For 11 lithium interstitials, density of states near the Fermi level and defect formation energy were calculated with r2SCAN, using the unnamed plane-wave code. The results are collected below.

| crystal | crystal structure | defect | DOS within 0.4 eV of the Fermi level (states/eV per atom) | defect formation energy (eV) |
|---|---|---|---|---|
| Ba2ZrNbO6 | P4/mmm | Li interstitial, cell of 31 atoms | 0.2 | 1.7 |
| Si3GeC2 | Cmc2_1 | Li interstitial, cell of 25 atoms | 0.2 | 1.5 |
| Ti3AlN4 | P3m1 | Li interstitial, cell of 33 atoms | 0.5 | 1.3 |
| Si5C3 | P3m1 | Li interstitial, cell of 33 atoms | 0.1 | 0.6 |
| Li | bcc | Li interstitial, cell of 55 atoms | 0.4 | 0.6 |
| NbPS | Immm | Li interstitial, cell of 31 atoms | 0.4 | 0.4 |
| FeTe2 | Pnnm | Li interstitial, cell of 25 atoms | 0.6 | 0.4 |
| Ge7Pb | Pmm2 | Li interstitial, cell of 33 atoms | 0.1 | 0.1 |
| NaLiGa8 | C2/m | Li interstitial, cell of 31 atoms | 0.2 | -0.2 |
| SrCu2O3 | Cmmm | Li interstitial, cell of 37 atoms | 0.3 | -1.3 |
| ZnCuS2 | P3m1 | Li interstitial, +2% biaxial strain in the (0001) plane, cell of 37 atoms | 0.4 | -2.3 |

The Li interstitial in Ba2ZrNbO6 has the highest defect formation energy in the table (1.7 eV), and the Li interstitial in ZnCuS2 has the lowest defect formation energy (-2.3 eV). Across these crystals, the defect formation energy varies without a clear dependence on the density of states near the Fermi level.

Only neutral defects are considered, and the reference for exchanged atoms is the pure elements.